Using CP2K with PBEsol, we computed the surface energy and density of states near the Fermi level of 13 films that contain tantalum. The table gives the values.

```
crystal         crystal structure    film  surface energy (J/m²)  DOS within 0.2 eV of the Fermi level (states/eV per atom)
TaWN2(010)                     Cm   4.5 Å                   1.70                                                        0.3
TaNbW2Mo2(010)               Amm2   9.0 Å                   3.16                                                        0.8
TaNbC2(11-20)               P-6m2   3.7 Å                   2.39                                                        0.3
Ta2VSi6(001)                 C222  19.4 Å                   2.63                                                        0.6
TiTa2W2C5(110)             I4/mmm   8.8 Å                   1.70                                                        0.4
TaNbAsP(100)                 Imm2  10.1 Å                   2.67                                                        0.5
TaSi2(001)                   Fddd  13.0 Å                   2.44                                                        0.6
TaNbRu2(110)               P4/mmm   6.4 Å                   2.66                                                        0.8
Ta3Si4Ge2(001)               C222   6.6 Å                   2.64                                                        0.8
TaVRu2(110)                P4/mmm   4.1 Å                   2.85                                                        1.2
TiTaSi4(001)                 P2/c   8.3 Å                   2.73                                                        0.5
Ta2GaC(11-20)            P6_3/mmc   7.7 Å                   2.97                                                        0.6
TaW(010)                     Cmme   9.2 Å                   3.08                                                        0.8
```

There was a general trend in the table for the density of states near the Fermi level to be higher when the surface energy was higher. Comparing Ta2GaC(11-20) with TaNbRu2(110) gave an exception. Ta2GaC(11-20) had a higher surface energy, 2.97 J/m² against 2.66 J/m², and still a density of states near the Fermi level that was lower, 0.6 states/eV per atom against 0.8 states/eV per atom.